### Calculated minimum optical phonon frequency and volume per atom of crystals that contain gallium

The table below lists the minimum optical phonon frequency and volume per atom of 10 crystals that contain gallium, calculated at the PET-MAD-S 1.6 level with UPET 0.3.1.

| crystal | min. optical phonon at Γ (cm⁻¹) | volume per atom (Å³) |
|---|---|---|
| Al11Ga (Amm2) | 65 | 16.049 |
| GaInSe2 (R3m) | 56 | 25.384 |
| Ga3In3SbAs5 (Cm) | 41 | 26.486 |
| Al2GaInSe6 (P-3m1) | 21 | 24.389 |
| AlGa2SbP2 (Cm) | 79 | 22.892 |
| AlGa3In4SbN7 (Pm) | 64 | 14.778 |
| GaInCdO4 (R3m) | 69 | 12.722 |
| AlGa2BN4 (Cm) | 143 | 9.676 |
| MgGa2GeN4 (Pmm2) | 144 | 11.642 |
| Al2Ga3Sb3N2 (Imm2) | 58 | 20.257 |

The volume per atom is largest for Ga3In3SbAs5 (26.486 Å³) and smallest for AlGa2BN4 (9.676 Å³). Across the table, the minimum optical phonon frequency generally runs opposite to the volume per atom: where the volume per atom is larger, the minimum optical phonon frequency is usually lower. For AlGa2SbP2 and AlGa3In4SbN7 the tendency does not hold. With 22.892 Å³, the volume per atom of AlGa2SbP2 is larger than the 14.778 Å³ of AlGa3In4SbN7, yet its minimum optical phonon frequency, 79 cm⁻¹, is higher than 64 cm⁻¹.

Whether each of these crystals can actually be made cannot be decided from such calculations, and some are known only on paper.